Electron affinity and ionisation energy of films with (001) faces that contain oxygen

VASP 6.6.1 calculations with rSCAN give the electron affinity and ionisation energy of the 10 films with (001) faces that contain oxygen listed here. Geometries come from an earlier relaxation with PBEsol.

<table>
<tr><th>crystal</th><th>crystal structure</th><th>film</th><th>electron affinity (eV)</th><th>ionisation energy (eV)</th></tr>
<tr><td>CaO(001)</td><td>–</td><td>14 Å, Ca at the surface</td><td>0.9</td><td>4.3</td></tr>
<tr><td>Sc2SnSe2O3(001)</td><td>–</td><td>10 Å, Se at the surface</td><td>5.5</td><td>5.7</td></tr>
<tr><td>SrCa2O3(001)</td><td>–</td><td>14 Å, Sr at the surface</td><td>0.8</td><td>3.1</td></tr>
<tr><td>TiSiO4(001)</td><td>P2_1</td><td>4.8 Å</td><td>5.3</td><td>6.6</td></tr>
<tr><td>GeO2(001)</td><td>rutile</td><td>7.2 Å</td><td>6.3</td><td>7.5</td></tr>
<tr><td>Ca2MgO3(001)</td><td>–</td><td>14 Å, Mg at the surface</td><td>2.4</td><td>5.8</td></tr>
<tr><td>Sc2SnO5(001)</td><td>–</td><td>10 Å, O at the surface</td><td>1.8</td><td>5.7</td></tr>
<tr><td>TaNO(001)</td><td>P2_1/c</td><td>10.2 Å</td><td>5.1</td><td>7.2</td></tr>
<tr><td>VCr2O6(001)</td><td>P4_2/mnm</td><td>4.3 Å</td><td>5.0</td><td>5.1</td></tr>
<tr><td>TiO2(001)</td><td>Pnma</td><td>4.5 Å</td><td>4.2</td><td>6.8</td></tr>
</table>

The electron affinity is largest for GeO2(001), at 6.3 eV, and smallest for SrCa2O3(001), at 0.8 eV. A higher ionisation energy tends to go with a larger electron affinity. An exception is TiO2(001): its ionisation energy is higher than that of Sc2SnSe2O3(001) (6.8 eV against 5.7 eV), yet its electron affinity is smaller (4.2 eV against 5.5 eV). Ca2MgO3(001) likewise departs from the trend relative to VCr2O6(001), combining a higher ionisation energy (5.8 eV vs. 5.1 eV) with a smaller electron affinity (2.4 eV vs. 5.0 eV). Similar ionisation energy (5.7 eV for Sc2SnSe2O3(001), 5.8 eV for Ca2MgO3(001)) does not imply similar electron affinity here: 5.5 eV against 2.4 eV. The 3 crystals that contain calcium have a mean electron affinity of 1.4 eV, against 4.7 eV for the rest.